**The volume per atom and density of crystals of two elements**

Below, the volume per atom and density of 8 crystals of two elements are shown. These values were obtained from r2SCAN+D3(BJ) calculations in the unnamed plane-wave code.

```
crystal    structure  volume per atom (Å³)  density (g/cm³)
HgTe     zinc blende                 34.84              7.8
SnSe            Pnma                 27.25              6.0
SnO           P4/nmm                 17.24              6.5
NbRu       CsCl type                 15.57             10.3
TiSi            Cmmm                 14.04              4.5
SiO2          P6_422                 13.57              2.5
MgO          WC type                  9.51              3.5
BN          wurtzite                  5.88              3.5
```

- Of all entries, the density of NbRu is highest (10.3 g/cm³). That of SiO2 is lowest (2.5 g/cm³).
- In most cases, a larger volume per atom goes with a higher density. Exceptions may occur.
- SnSe is an exception. Its volume per atom is larger than that of NbRu (27.25 Å³ against 15.57 Å³). Yet its density, 6.0 g/cm³, is lower than that of NbRu, 10.3 g/cm³.
- Density is the mean atomic mass divided by the volume per atom. With the mass in u and the volume in Å³, the quotient is multiplied by 1.6605 to give g/cm³.